**Computed band gap and ionisation energy across films with (110) faces**

This table covers 6 films with (110) faces. It shows band gap and ionisation energy. Each value is a PBE result from CP2K. Structure relaxation was done separately, with PBEsol.

| crystal | crystal structure | film | band gap (eV) | ionisation energy (eV) |
|---|---|---|---|---|
| Mg3ZnO4(110) | P4/mmm | 10.6 Å | 2.43 | 4.8 |
| Zn2SiO4(110) | I-42d | 9.9 Å | 2.26 | 7.7 |
| YAl2N3(110) | Cmc2_1 | 10.0 Å | 2.09 | 3.7 |
| CuBS2(110) | I-42d | 3.5 Å | 2.14 | 5.8 |
| Sc3AlInN5(110) | I4mm | 6.7 Å | 1.00 | 3.9 |
| Mg4ZnO5(110) | I4/m | 4.7 Å | 1.83 | 4.6 |

Band gap spans from 1.00 eV for Sc3AlInN5(110) to 2.43 eV for Mg3ZnO4(110). So Mg3ZnO4(110) has the largest band gap and Sc3AlInN5(110) the smallest band gap. Ionisation energy and band gap tend to move together. Where the ionisation energy is higher, the band gap is mostly larger. Not every crystal fits. Zn2SiO4(110) has a higher ionisation energy than Mg3ZnO4(110) (7.7 eV against 4.8 eV), but a smaller band gap (2.26 eV against 2.43 eV). Split the table in two. The 3 crystals that contain oxygen average 2.17 eV in band gap, the others 1.74 eV.